For this table we took 10 crystals that contain copper and ran r2SCAN+D3(BJ) calculations in the unnamed code to get their volume per atom and density. The mean atomic mass in the table was not a calculated result. It followed directly from the formula.

```
crystal,volume per atom (Å³),mean atomic mass (u),density (g/cm³)
LaZr2CuO6 (P4/mmm),13.6,48,5.9
TiCu (P4/nmm),13.8,56,6.7
ZnCu2SiS4 (Pmn2_1),17.6,44,4.1
Cu2PS4 (I-42m),18.8,41,3.6
Zn2InCuS4 (I-42m),20.1,55,4.5
BaCu2As2 (I4/mmm),20.2,83,6.8
BeCu2GeTe2Se2 (C2),22.5,78,5.7
Cu2ZnSnSe4 (I-4),22.7,78,5.7
AlInCu2Se4 (P-3m1),23.7,73,5.1
InCuSe2 (I-42d),24.2,84,5.8
```

We saw mean atomic mass follow volume per atom in the main, so that a larger volume per atom usually went with a higher mean atomic mass. AlInCu2Se4 and BaCu2As2 were among the cases that broke the trend. With 23.7 Å³, AlInCu2Se4 had a volume per atom that was larger than the 20.2 Å³ of BaCu2As2, and still its mean atomic mass of 73 u was lower than the 83 u of BaCu2As2. Cu2PS4 and LaZr2CuO6 broke the pattern too: Cu2PS4 had the larger volume per atom, 18.8 Å³ against 13.6 Å³, yet its mean atomic mass was lower, 41 u against 48 u. The volume per atom alone did not settle the mean atomic mass. Zn2InCuS4 at 20.1 Å³ and BaCu2As2 at 20.2 Å³ were close in volume per atom, yet their mean atomic masses were 55 u and 83 u.